**The surface energy and mean nearest-neighbour distance of films with (110) faces**

Here we collect 14 films with (110) faces and list their surface energy and mean nearest-neighbour distance. All values were calculated with PET-OMat-S, using UPET.

```
crystal	crystal structure	film	surface energy (J/m²)	mean nearest-neighbour distance (Å)
LiPb(110)	CsCl type	22.7 Å	0.41	3.07
SrTe(110)	rock salt	11.7 Å	0.57	3.29
LuZnInNi(110)	F-43m	6.9 Å	0.94	2.71
NiSi2(110)	fluorite	11.5 Å	1.10	2.31
TiTaC2(110)	P4/mmm	8.8 Å	1.37	2.14
RuSi(110)	CsCl type	10.4 Å	1.54	2.49
MoSiGe(110)	I4mm	9.2 Å	1.68	2.59
GaN(110)	zinc blende	9.6 Å	1.74	1.93
NiCu(110)	P4/mmm	5.3 Å	2.04	2.46
AlCo(110)	CsCl type	8.0 Å	2.10	2.44
Ti3Mo4(110)	C2/m	12.7 Å	2.40	2.57
Fe4Ni(110)	I4/m	8.8 Å	2.55	2.43
WMo(110)	CsCl type	13.3 Å	3.00	2.69
NbW6(110)	C2/m	8.8 Å	3.35	2.64
```

The highest surface energy in the table belongs to NbW6(110), at 3.35 J/m², and the lowest to LiPb(110), at 0.41 J/m². Knowing the surface energy of a crystal here tells you little about its mean nearest-neighbour distance.